Using VASP, the basal-plane phonon-limited electron mobility at 300 K, effective hole mass and basal-plane phonon-limited hole mobility at 300 K of 9 crystals of space group I-4m2 were calculated with r2SCAN. The results are tabulated below. For the mobility, the bands were fitted to HSE06 in VASP, and the electron–phonon couplings come from a GGA in Quantum ESPRESSO.

| crystal | basal-plane phonon-limited electron mobility at 300 K (cm²/(V s)) | hole mass (mₑ) | basal-plane phonon-limited hole mobility at 300 K (cm²/(V s)) |
|---|---|---|---|
| AlGa2Sb3 | 13454.45 | 0.108 | 766.21 |
| Al2GaBiAs2 | 13675.06 | 0.118 | 2981.27 |
| Al2GaSb3 | 4159.96 | 0.153 | 596.72 |
| In2BP3 | 210.15 | 0.194 | 276.56 |
| Al2GaAs2P | 346.58 | 0.251 | 275.08 |
| Al2GaAsP2 | 401.57 | 0.283 | 185.36 |
| AlB2AsP2 | 469.77 | 0.288 | 1059.08 |
| Al2GaP3 | 413.09 | 0.318 | 139.99 |
| MgZn2SeS2 | 373.68 | 0.478 | 40.77 |

At the top of the range in effective hole mass stands MgZn2SeS2 with 0.478 mₑ. At the bottom stands AlGa2Sb3 with 0.108 mₑ. In general, the effective hole mass is smaller where the basal-plane phonon-limited hole mobility at 300 K is higher. One exception is given by AlB2AsP2 and In2BP3, with values of basal-plane phonon-limited hole mobility at 300 K of 1059.08 cm²/(V s) and 276.56 cm²/(V s) and values of effective hole mass of 0.288 mₑ and 0.194 mₑ. Here the crystal with the higher basal-plane phonon-limited hole mobility at 300 K, AlB2AsP2, has the larger effective hole mass. The mean effective hole mass is 0.205 mₑ for the 6 crystals that contain gallium and 0.320 mₑ for all others.